The table lists 15 crystals of two elements with their Fermi velocity and volume per atom. We calculate all values with PBEsol in CP2K.

| crystal | structure | mean Fermi velocity (×10⁵ m/s) | volume per atom (Å³) |
|---|---|---|---|
| SiSn | P-3m1 | 4.54 | 27.51 |
| Hf2Pd | antifluorite | 3.08 | 21.64 |
| NbCd3 | Cu3Au type | 4.85 | 19.33 |
| HfPt | CsCl type | 6.42 | 17.88 |
| InPd | CsCl type | 10.53 | 17.36 |
| TaW | Cmmm | 6.58 | 16.52 |
| Au3Pd | Pmm2 | 8.54 | 16.39 |
| WMo | Imma | 7.19 | 15.61 |
| AlW | P4/mmm | 7.83 | 15.24 |
| NiSe | NiAs type | 4.12 | 14.98 |
| HfN | zinc blende | 7.94 | 14.32 |
| CuW | Cmme | 5.72 | 13.88 |
| CoPt | CsCl type | 2.45 | 13.21 |
| NiCu3 | Cmmm | 5.44 | 11.29 |
| CoSi | CsCl type | 2.62 | 10.50 |

We find no clear link between the Fermi velocity and the volume per atom in these crystals. InPd has the highest Fermi velocity in the table, at 10.53 ×10⁵ m/s. CoPt has the lowest, at 2.45 ×10⁵ m/s.